## Bulk modulus, shear modulus and formation energy of crystals of space group Pmmm

The table lists the bulk modulus, shear modulus and formation energy of 10 crystals of space group Pmmm, calculated with PET-OMat-S in UPET.

| crystal | bulk modulus (GPa) | shear modulus (GPa) | formation energy (eV/atom) |
|---|---|---|---|
| Co3PdSi8 | 145.4 | 40 | −0.40 |
| NbCr5C6 | 234.8 | 143 | 0.07 |
| VCr3C4 | 273.6 | 183 | −0.03 |
| PdPt3 | 224.3 | 40 | −0.03 |
| MnNi2Pt | 163.3 | 75 | −0.14 |
| Mn6CuPt5 | 136.6 | 54 | −0.29 |
| TaNbSi2 | 165.1 | 76 | −0.26 |
| Nb3Al5 | 131.6 | 68 | −0.34 |
| AlCo2Pt | 173.1 | 73 | −0.28 |
| MnFe2Ni5Pt4 | 176.8 | 88 | −0.22 |

- The bulk modulus of VCr3C4 is the highest in the table, at 273.6 GPa, and that of Nb3Al5 the lowest, at 131.6 GPa.
- The formation energy and the bulk modulus broadly move together: crystals with a higher formation energy generally have a higher bulk modulus.
- Compare MnNi2Pt with AlCo2Pt: the formation energy is −0.14 eV/atom against −0.28 eV/atom, so higher for MnNi2Pt, while the bulk modulus of MnNi2Pt is lower, 163.3 GPa against 173.1 GPa.